For 10 single layers, the table gives the minimum direct gap and effective hole mass as calculated in CP2K at the optB88-vdW level. The geometries used here come from earlier relaxations with PBE+D3(BJ).

```
crystal       minimum direct gap (eV)  hole mass (mₑ)
HfSn2Se6                          0.9           0.290
Sn5Se3S7                          1.0           0.408
Bi2Sb2Te4SeS                      1.1           0.472
Ga2TeSe                           1.2           0.194
ZrHf2S6                           1.3           0.261
WMoTeSe3                          1.4           0.585
WMoSe4                            1.5           0.563
WMo2Se4S2                         1.6           0.599
W2Se3S                            1.7           0.464
PtS2                              1.9           1.842
```

The effective hole mass ranges from 0.194 mₑ for Ga2TeSe to 1.842 mₑ for PtS2. Crystals with a larger minimum direct gap mostly have a larger effective hole mass as well. The tendency does not hold for W2Se3S and WMoTeSe3. Although W2Se3S has a larger minimum direct gap (1.7 eV against 1.4 eV), its effective hole mass of 0.464 mₑ is smaller than the 0.585 mₑ of WMoTeSe3.